**Calculation record: minimum direct gaps of crystals of space group I4/m**

Listed below are 13 crystals of space group I4/m with their minimum direct gaps, calculated in CP2K at the PBE level. The structures used here come from a prior relaxation with PBEsol. The mean atomic mass is taken from the formula, not calculated.

```
crystal    mean atomic mass (u)  minimum direct gap (eV)
HfO2                      70.16                     4.48
ZrO2                      41.07                     4.25
Ca2ScPO6                  25.21                     4.17
Sr2ZrSnO6                 48.12                     4.15
Sr2ZrHfO6                 54.09                     4.09
Ca2ScSbO6                 34.29                     3.73
La2ScAlO6                 44.58                     3.43
Sr2TiSnO6                 43.78                     3.04
HfSnPb2O6                 80.76                     2.40
Sr2MgMoO6                 39.15                     2.35
TiO2                      26.62                     2.26
HfTiPb2O6                 73.68                     2.26
Sr2PtTeO6                 59.39                     0.31
```

Ordering the crystals by mean atomic mass gives no recognisable order in the minimum direct gap. Of all entries, HfO2 has the largest minimum direct gap (4.48 eV) and Sr2PtTeO6 the smallest minimum direct gap (0.31 eV). Calculations of this kind do not show whether all of these crystals can be made. Some exist only on paper.